Table of minimum optical phonon frequency, effective electron mass and maximum zone-centre phonon frequency without LO shift for crystals that contain carbon

Calculated minimum optical phonon frequency, effective electron mass and maximum zone-centre phonon frequency without LO shift are given here for 12 crystals that contain carbon. The method is PBE, and the program is the unnamed code.

| crystal | structure | min. optical phonon at Γ (cm⁻¹) | electron mass (mₑ) | max. phonon at Γ, no LO shift (cm⁻¹) |
|---|---|---|---|---|
| Si4GeC5 | R3m | 133.3 | 0.381 | 899 |
| Si4GeC5 | P3m1 | 132.0 | 0.371 | 898 |
| Si5GeC6 | P3m1 | 116.2 | 0.442 | 907 |
| ZrCdSeC | P3m1 | 72.4 | 3.731 | 734 |
| HfSiC2 | P6_3mc | 47.2 | 0.328 | 821 |
| ZrSiC2 | P6_3mc | 46.4 | 0.231 | 807 |
| Ag4GeCS6 | Cm | 20.7 | 0.519 | 924 |
| Si2CO6 | C222 | −145.3 | 0.543 | 1234 |
| Sn2CO6 | C222 | −169.5 | 0.404 | 1059 |
| SnP2H5CI3 | Amm2 | −757.9 | 0.362 | 3106 |
| PbP2H5CI3 | Amm2 | −762.2 | 0.291 | 3080 |
| SnAs2H5CI3 | Amm2 | −782.8 | 0.574 | 3138 |

The maximum zone-centre phonon frequency without LO shift is highest for SnAs2H5CI3 (3138 cm⁻¹). It is lowest for ZrCdSeC (734 cm⁻¹). The table shows a tendency. As the maximum zone-centre phonon frequency without LO shift grows, the minimum optical phonon frequency mostly falls.

Compare Si4GeC5 (R3m) with ZrCdSeC. The maximum zone-centre phonon frequency without LO shift of Si4GeC5 (R3m) is higher: 899 cm⁻¹ against 734 cm⁻¹. The minimum optical phonon frequency of Si4GeC5 (R3m) is higher: 133.3 cm⁻¹ against 72.4 cm⁻¹. Averaged over the 3 crystals that contain iodine, the maximum zone-centre phonon frequency without LO shift is 3108 cm⁻¹. Averaged over the others, it is 920 cm⁻¹.

A negative value in this table stands for an imaginary phonon frequency. An imaginary frequency means that the structure is not stable in this form.